Volume per atom and density for a set of crystals that contain oxygen

PBE calculations in VASP gave the volume per atom and density listed here for 8 crystals that contain oxygen.

| crystal | volume per atom (Å³) | density (g/cm³) |
|---|---|---|
| HfMoH2O6 (R-3) | 9.2 | 6.745 |
| Zr2NbO6 (P-3m1) | 10.9 | 6.271 |
| Hf2SnO6 (Immm) | 11.1 | 9.541 |
| ZnH2SeO5 (C2/c) | 11.3 | 3.688 |
| ZrSn3O8 (I-42m) | 11.9 | 6.707 |
| MoSe2O9 (P-3m1) | 12.7 | 4.327 |
| Mg2TiSnO6 (Pmm2) | 13.8 | 3.753 |
| Na7InO4 (P2/m) | 21.9 | 2.149 |

The largest volume per atom belongs to Na7InO4 (21.9 Å³), the smallest to HfMoH2O6 (9.2 Å³). Broadly, density and volume per atom run opposite, so a higher density usually means a smaller volume per atom. The trend fails for MoSe2O9 against ZnH2SeO5. With the higher density (4.327 g/cm³ against 3.688 g/cm³), MoSe2O9 has the larger volume per atom (12.7 Å³ against 11.3 Å³). The higher density of MoSe2O9 comes from heavier atoms: 33.2 u on average, against 25.2 u for ZnH2SeO5. This outweighs its larger volume per atom.